# Point defects in crystals that contain iron and their calculated change in volume per atom and distance to the site's neighbours

For this numerical experiment the change in volume per atom and distance to the site's neighbours of 20 point defects in crystals that contain iron were calculated with PET-OMat-S, using UPET, and the results are collected in the following table.

```json
[
  {"crystal": "FeCoMo4B4", "crystal structure": "P4/m", "defect": "25% Ga", "change in volume (%)": 10.9, "mean distance to neighbours (Å)": 2.24},
  {"crystal": "La2AlFeO6", "crystal structure": "R-3", "defect": "Hg-doped, cell of 40 atoms", "change in volume (%)": 6.7, "mean distance to neighbours (Å)": 2.23},
  {"crystal": "Fe5Ni4Pt", "crystal structure": "P4/mmm", "defect": "20% Mn", "change in volume (%)": 3.6, "mean distance to neighbours (Å)": 2.56},
  {"crystal": "FeNi3", "crystal structure": "Cu3Au type", "defect": "Nb-doped, cell of 32 atoms", "change in volume (%)": 2.2, "mean distance to neighbours (Å)": 2.58},
  {"crystal": "Fe7Co", "crystal structure": "Im-3m", "defect": "Ru-doped, cell of 32 atoms", "change in volume (%)": 1.0, "mean distance to neighbours (Å)": 2.51},
  {"crystal": "Fe2Co3Ni3", "crystal structure": "Pmmm", "defect": "16.7% Mn", "change in volume (%)": 0.9, "mean distance to neighbours (Å)": 2.53},
  {"crystal": "Fe3Si", "crystal structure": "Fm-3m", "defect": "Ge-doped, cell of 32 atoms", "change in volume (%)": 0.9, "mean distance to neighbours (Å)": 2.45},
  {"crystal": "LaFeSi", "crystal structure": "P4/nmm", "defect": "Cr-doped, cell of 24 atoms", "change in volume (%)": 0.7, "mean distance to neighbours (Å)": 2.42},
  {"crystal": "FePd", "crystal structure": "R-3m", "defect": "Mn-doped, cell of 32 atoms", "change in volume (%)": 0.5, "mean distance to neighbours (Å)": 2.74},
  {"crystal": "FeTeSe", "crystal structure": "Pmn2_1", "defect": "12.5% Mn", "change in volume (%)": 0.4, "mean distance to neighbours (Å)": 2.48},
  {"crystal": "CaFeP2O7", "crystal structure": "P-1", "defect": "Si-doped, cell of 44 atoms", "change in volume (%)": 0.3, "mean distance to neighbours (Å)": 1.64},
  {"crystal": "La3FeO6", "crystal structure": "Cmc2_1", "defect": "8.33% N", "change in volume (%)": 0.3, "mean distance to neighbours (Å)": 1.81},
  {"crystal": "Fe3Co2Ni", "crystal structure": "P-3m1", "defect": "Cu-doped, cell of 36 atoms", "change in volume (%)": 0.2, "mean distance to neighbours (Å)": 2.47},
  {"crystal": "MnFe2Ni9", "crystal structure": "P4/mmm", "defect": "11.1% Li", "change in volume (%)": 0.1, "mean distance to neighbours (Å)": 2.49},
  {"crystal": "Fe2NiPt", "crystal structure": "Cmmm", "defect": "12.5% Co", "change in volume (%)": 0.0, "mean distance to neighbours (Å)": 2.61},
  {"crystal": "GaFe3", "crystal structure": "Cu3Au type", "defect": "Co-doped, cell of 32 atoms", "change in volume (%)": -0.1, "mean distance to neighbours (Å)": 2.58},
  {"crystal": "Ga4FeCo3", "crystal structure": "P4/mmm", "defect": "25% Al", "change in volume (%)": -0.7, "mean distance to neighbours (Å)": 2.49},
  {"crystal": "FePt3", "crystal structure": "P4/mmm", "defect": "Ni-doped, cell of 32 atoms", "change in volume (%)": -1.0, "mean distance to neighbours (Å)": 2.71},
  {"crystal": "Fe2CoPt", "crystal structure": "Pmm2", "defect": "Ni-doped, cell of 24 atoms", "change in volume (%)": -1.6, "mean distance to neighbours (Å)": 2.71},
  {"crystal": "LaFeBi2O6", "crystal structure": "R3", "defect": "Mg-doped, cell of 40 atoms", "change in volume (%)": -2.6, "mean distance to neighbours (Å)": 2.22}
]
```

No evident connection between the change in volume per atom and the distance to the site's neighbours can be read from the table. The calculated change in volume per atom reaches its largest value for FeCoMo4B4 with 25% Ga, namely 10.9 %, and its smallest for Mg-doped LaFeBi2O6, namely −2.6 %.